**Formation energy and mean nearest-neighbour distance of crystals of four elements**

With PET-OMat-S in UPET, the formation energy and mean nearest-neighbour distance were calculated for 9 crystals of four elements. The table collects the results. The column for mean atomic mass comes straight from the formula of each crystal, not from the calculations.

\begin{tabular}{lrrrr}
\hline
crystal & structure & formation energy (eV/atom) & mean nearest-neighbour distance (Å) & mean atomic mass (u) \\
\hline
K2AuSbCl6 & Fm-3m & -1.2670 & 2.885 & 61.0 \\
Al2GaIn5Te8 & C2 & -0.3358 & 2.850 & 107.4 \\
MnCoAgGe & F-43m & 0.1935 & 2.645 & 73.6 \\
Ga2BSb2As & Imm2 & 0.0992 & 2.360 & 78.1 \\
AlCuAsCl & R3m & -0.4888 & 2.345 & 50.2 \\
InCo3SnS2 & R-3m & -0.3725 & 2.309 & 67.8 \\
InBAsP & Pmm2 & 0.1258 & 2.201 & 57.9 \\
Si4Ge5Sn3C4 & Cm & 0.2191 & 2.153 & 55.0 \\
YScAl4N6 & Cm & -1.4962 & 1.947 & 27.2 \\
\hline
\end{tabular}

A higher mean atomic mass usually goes with a larger mean nearest-neighbour distance in this table, with some exceptions. One exception is Ga2BSb2As: its mean atomic mass is higher than that of K2AuSbCl6 (78.1 u against 61.0 u), yet its mean nearest-neighbour distance is smaller, at 2.360 Å against 2.885 Å. The largest mean nearest-neighbour distance in the table belongs to K2AuSbCl6, at 2.885 Å, and the smallest to YScAl4N6, at 1.947 Å.